This table holds calculated mean nearest-neighbour distance and band gap for 13 crystals of space group P1. The method was PBE+D3(BJ), and the program was the unnamed code. The mean atomic mass is not a calculated result but follows from the formula. Not all of these crystals are necessarily possible to make, which these calculations cannot show, and some exist only on paper.

| crystal | mean atomic mass (u) | mean nearest-neighbour distance (Å) | band gap (eV) |
|---|---|---|---|
| SbI3ClF7 | 55.91 | 2.0512 | 1.637 |
| Si2Se3S | 54.19 | 2.2218 | 1.727 |
| PtSeS | 102.04 | 2.4346 | 0.000 |
| Nb2Br3Cl5 | 60.28 | 2.4386 | 0.857 |
| Nb5W3Se8S8 | 79.35 | 2.4644 | 0.000 |
| Nb3WSe4S4 | 75.56 | 2.4702 | 0.000 |
| TaNbBr5Cl3 | 77.97 | 2.4761 | 0.851 |
| TeSe5 | 87.08 | 2.4885 | 0.332 |
| WTeS | 114.50 | 2.5096 | 0.859 |
| Te7Se5 | 107.34 | 2.6438 | 0.000 |
| Sb4Te3SeS2 | 101.29 | 2.7809 | 0.290 |
| Sb8Te6Se5S | 108.33 | 2.8507 | 0.164 |
| Bi6Sb2Te10SeS | 144.22 | 2.9773 | 0.249 |

Mean nearest-neighbour distance ranges from 2.0512 Å for SbI3ClF7 to 2.9773 Å for Bi6Sb2Te10SeS. Mean nearest-neighbour distance and mean atomic mass tend to rise together in this table. TaNbBr5Cl3 and PtSeS go against this tendency. The mean nearest-neighbour distance of TaNbBr5Cl3 is 2.4761 Å and that of PtSeS is 2.4346 Å, but the mean atomic mass of TaNbBr5Cl3, 77.97 u, is lower than that of PtSeS, 102.04 u. The tendency likewise fails for Sb4Te3SeS2 against WTeS: a larger mean nearest-neighbour distance (2.7809 Å against 2.5096 Å) goes with a lower mean atomic mass (101.29 u against 114.50 u). PtSeS and Nb2Br3Cl5 have nearly the same mean nearest-neighbour distance, 2.4346 Å and 2.4386 Å, but clearly different mean atomic masses, 102.04 u and 60.28 u.